# Table of distance to the site's neighbours and change in volume per atom for point defects in crystals that contain phosphorus

Below are distance to the site's neighbours and change in volume per atom of 14 point defects in crystals that contain phosphorus. All values were calculated with MACE-MPA-0+D3(BJ) using MACE.

| crystal | crystal structure | defect | mean distance to neighbours (Å) | change in volume (%) |
|---|---|---|---|---|
| PdP2 | C2/c | 6.25% Si | 2.29 | 0.412 |
| Al3As2P | I-4m2 | Sn-doped, cell of 30 atoms | 2.60 | 0.511 |
| Ga2InAsP2 | I-4m2 | Ge-doped, cell of 30 atoms | 2.42 | 0.110 |
| Ga3P3H2 | R3m | Ge-doped, cell of 32 atoms | 1.54 | 2.541 |
| Na3InP2O8 | C2/m | N-doped, cell of 42 atoms | 1.60 | 0.285 |
| AlInAsP | R3m | Zn-doped, cell of 28 atoms | 2.45 | 0.279 |
| GeP | C2/m | Al-doped, cell of 36 atoms | 2.43 | 0.282 |
| Al3Ga2P5 | Cm | 16.7% Zn | 2.36 | 0.368 |
| Al2Ga2As3P | P3m1 | 8.33% Te | 2.66 | 1.220 |
| Al2AsP | P-4m2 | 25% Ge | 2.46 | 2.710 |
| Ca3P2O8 | R-3m | 12.5% Si | 1.64 | 0.943 |
| Ga2AsP | R3m | 25% S | 2.47 | 0.212 |
| Ga6As5P | P3m1 | 5% Si | 2.37 | −0.082 |
| Ga4As3P | Pm | 16.7% Ge | 2.42 | 0.324 |

Al2Ga2As3P with 8.33% Te has the largest distance to the site's neighbours in the table, 2.66 Å, and Ge-doped Ga3P3H2 the smallest, 1.54 Å. No clear relation between change in volume per atom and distance to the site's neighbours appears in this table.